I calculated degree of spin polarisation near the Fermi level, density of states near the Fermi level and net spin moment per atom for 8 crystals of space group P2/m with PBEsol, using GPAW. The results are collected in the table below. All structures used here had first been relaxed with PBE. The column with the mean atomic mass comes from the formulas, not from the calculations.

```
crystal     mean atomic mass (u)  degree of spin polarisation (%)  DOS within 0.2 eV of the Fermi level (states/eV per atom)  net moment per atom (μB)
MnMo3N4                    49.85                                1                                                       0.58                       0.2
FeMo3N4                    49.97                                3                                                       0.60                       0.3
CrCuWS4                    61.09                               18                                                       0.36                       0.2
CoNiCu2                    61.18                               65                                                       1.06                       0.5
CrAgWS4                    67.42                               25                                                       0.34                       0.2
Mn3FeSb4                   88.46                               32                                                       0.88                       1.4
IrMoTe2Se2                116.89                               18                                                       0.41                       0.1
Fe2NiPt3                  125.94                               55                                                       0.97                       1.3
```

The largest net spin moment per atom in the table belongs to Mn3FeSb4 (1.4 μB), the smallest to IrMoTe2Se2 (0.1 μB). The density of states near the Fermi level and the net spin moment per atom tend to rise together: a higher density of states near the Fermi level usually comes with a larger net spin moment per atom. CoNiCu2 and Mn3FeSb4 are an exception. CoNiCu2 has the higher density of states near the Fermi level (1.06 states/eV per atom against 0.88 states/eV per atom). Yet its net spin moment per atom is smaller, at 0.5 μB against 1.4 μB. Among the entries, 3 crystals contain iron. Their mean net spin moment per atom comes to 1.0 μB, while the remaining crystals give 0.2 μB.